# Screening of crystals that contain arsenic: elastic constant C12, Young's modulus and longitudinal speed of sound

The table below lists the elastic constant C12, Young's modulus and longitudinal speed of sound of 10 crystals that contain arsenic, calculated with MACE-MPA-0 in MACE.

| crystal | structure | C12 (GPa) | Young's modulus (GPa) | longitudinal speed of sound (km/s) |
|---|---|---|---|---|
| TaAs2 | I4/mmm | 161 | 241.08 | 5.14 |
| CdAs2O6 | P-31m | 129 | 156.28 | 6.13 |
| CeAsO4 | I4_1/a | 103 | 116.61 | 5.51 |
| PtAs2 | Pa-3 | 81 | 183.26 | 4.77 |
| BAs | rock salt | 78 | 206.56 | 6.75 |
| In2AsP | F-43m | 51 | 63.84 | 4.32 |
| AlGa2As3 | P3m1 | 50 | 88.11 | 5.04 |
| In5As4N | R3m | 48 | 53.04 | 3.94 |
| WAs2 | P6_3/mmc | 43 | 93.05 | 4.09 |
| ScAs | rock salt | 32 | 137.33 | 5.73 |

For most pairs of crystals in the table, the one with the higher longitudinal speed of sound also has the higher Young's modulus. One departure from the trend concerns CdAs2O6 and TaAs2. With 6.13 km/s against 5.14 km/s, CdAs2O6 has the higher longitudinal speed of sound, but its Young's modulus (156.28 GPa) is lower than that of TaAs2 (241.08 GPa). A comparison of TaAs2 and AlGa2As3 shows that a nearly equal longitudinal speed of sound (5.14 km/s, 5.04 km/s) can go with a clearly different Young's modulus (241.08 GPa, 88.11 GPa).